# Computed maximum atomic spin moments for crystals that contain cobalt

In SIESTA, with vdW-DF-C09, the maximum atomic spin moments were calculated for 12 crystals that contain cobalt, and the table reports the results. Before these calculations, all structures were relaxed with PBEsol. Mean atomic masses in the table follow directly from the formulas and are not results of the calculations.

```
crystal      structure  mean atomic mass (u)  max. spin moment of an atom (μB)
CoIrRu            P3m1                117.41                              1.22
CoCu3             Cmmm                 62.39                              1.48
Co7Ru           P4/mmm                 64.20                              1.61
CoNi2Cu2        I4/mmm                 60.68                              1.62
Co3Ni2Ir         P-3m1                 81.07                              1.63
Co2Pd           I4/mcm                 74.76                              1.82
Fe4CoNi             Pm                 56.83                              2.51
MgCoO2            P3m1                 28.81                              2.53
FeCo7           P4/mmm                 58.55                              2.56
FeCo         CsCl type                 57.39                              2.70
Fe3Co4Pd4Pt       Pmm2                 85.34                              2.93
Cr2CoSe4          C2/m                 68.40                              3.06
```

At 3.06 μB, the maximum atomic spin moment of Cr2CoSe4 is the largest in the set. That of CoIrRu, 1.22 μB, is the smallest. Between the maximum atomic spin moment and the mean atomic mass, no clear relation can be seen in these results. On average, the maximum atomic spin moment is 2.67 μB for the 4 crystals that contain iron and 1.87 μB for the rest.